We calculated density, degree of spin polarisation near the Fermi level and volume per atom for 8 crystals of space group Amm2. The method was PBE. The program was SIESTA 5.4.2. The results are listed below. The mean atomic mass is not a result of the calculations. It follows from the formula.

```
crystal     density (g/cm³)  degree of spin polarisation (%)  mean atomic mass (u)  volume per atom (Å³)
Ba2TiRuO6             6.564                               17                  52.0                 13.14
Fe2CoPd3              9.860                               74                  81.6                 13.75
TiAl3CoW              7.043                               28                  61.9                 14.60
TiNbAl3Co             5.129                               20                  46.8                 15.14
Co5PdSiGe2            8.428                               54                  63.8                 12.58
TiTaAl3Co             6.750                               29                  61.4                 15.12
CoNi2Pd3             10.289                               81                  82.6                 13.33
CoPd3Ge2              9.514                               54                  87.2                 15.23
```

The degree of spin polarisation near the Fermi level ranges from 17 % for Ba2TiRuO6 to 81 % for CoNi2Pd3. Where the degree of spin polarisation near the Fermi level is higher, the density is usually higher too.

TiNbAl3Co and Ba2TiRuO6 are one exception to this. The degree of spin polarisation near the Fermi level of TiNbAl3Co is higher (20 % against 17 %). Its density is lower (5.129 g/cm³ against 6.564 g/cm³). The mean degree of spin polarisation near the Fermi level is 66 % for the 4 crystals that contain palladium. For the remaining crystals it is 24 %.